Table of density of states near the Fermi level and outward shift of the neighbours for point defects in crystals that contain calcium

Using the unnamed code with r2SCAN, we calculated the density of states near the Fermi level and outward shift of the neighbours for 15 point defects in crystals that contain calcium. The table shows what came out.

```
crystal,crystal structure,defect,DOS within 0.4 eV of the Fermi level (states/eV per atom),mean outward shift of neighbours (Å)
CaTl,CsCl type,"Tl vacancy, cell of 31 atoms",0.484,-0.04
Ca6SiBiN2,Fm-3m,"Ca vacancy, cell of 39 atoms",0.588,0.15
CaMg2,P6_3/mmc,"Ca-on-Mg antisite (12-fold site), cell of 36 atoms",0.624,0.09
CaAg,CsCl type,"Ca vacancy, cell of 31 atoms",0.600,0.15
Ca3ZnCu2O6,P2/m,"Zn-on-Cu antisite, cell of 24 atoms",0.130,0.03
CaHfNi2C2,P-4m2,"Ca vacancy, cell of 23 atoms",0.493,0.00
CaSi2,R-3m,"Si vacancy (site 2 of 2), cell of 23 atoms",0.228,0.07
CaAu2Ge2,I4/mmm,"Ca-on-Au antisite, cell of 25 atoms",0.284,0.23
CaNi3O4,Pm-3n,"Ca vacancy, cell of 31 atoms",0.272,0.01
Ca2AgAuSb4,P-4m2,"Ca-on-Sb antisite (site 1 of 3), cell of 32 atoms",0.452,-0.35
Ca2Al7Cu,P4mm,"Ca vacancy (next to 12 Al and 4 Cu), cell of 39 atoms",0.276,-0.02
Ca2In8Ag,P4/mmm,"In vacancy (site 2 of 3), cell of 32 atoms",0.407,-0.06
CaMgSi2Ge2,R3m,"Ge-on-Si antisite (site 1 of 2), cell of 24 atoms",0.167,0.03
CaZnNiP2,I-4m2,"P vacancy, cell of 24 atoms",0.432,-0.21
CaCuO2,P4/mmm,"Ca vacancy, cell of 31 atoms",0.257,0.13
```

Sorting by outward shift of the neighbours leaves the density of states near the Fermi level without a clear pattern. The highest density of states near the Fermi level belongs to the Ca-on-Mg antisite in CaMg2 (0.624 states/eV per atom). The lowest density of states near the Fermi level belongs to the Zn-on-Cu antisite in Ca3ZnCu2O6 (0.130 states/eV per atom).